**Crystals that contain hafnium and their calculated mean nearest-neighbour distance and density**

This table holds calculated values of the mean nearest-neighbour distance and density for 9 crystals that contain hafnium, obtained with PBEsol in VASP. The formula fixes the mean atomic mass, so this column does not depend on the calculations.

| crystal | mean atomic mass (u) | mean nearest-neighbour distance (Å) | density (g/cm³) |
|---|---|---|---|
| HfWN2 (P4/mmm) | 98 | 2.1973 | 15.25 |
| SrHf7 (Pmm2) | 167 | 3.0732 | 12.09 |
| Hf3ZnGa3Co2 (P-6) | 103 | 2.5271 | 11.24 |
| HfNbW2O8 (Pmmm) | 64 | 2.0043 | 9.16 |
| Zr3Hf2C5 (R-3m) | 69 | 2.3175 | 9.16 |
| HfTi3N4 (P-6m2) | 47 | 2.1354 | 7.97 |
| Sr3HfMn2O9 (P4/mmm) | 46 | 2.0674 | 6.47 |
| HfTeHF (Pmmm) | 82 | 2.1691 | 6.22 |
| ZrHf2GeS8 (R3m) | 65 | 2.5473 | 5.85 |

The table shows a general tendency for the mean nearest-neighbour distance to increase along with the mean atomic mass, although not in every case. Compared with ZrHf2GeS8, HfWN2 has a higher mean atomic mass, 98 u against 65 u, but a mean nearest-neighbour distance that is smaller, 2.1973 Å against 2.5473 Å.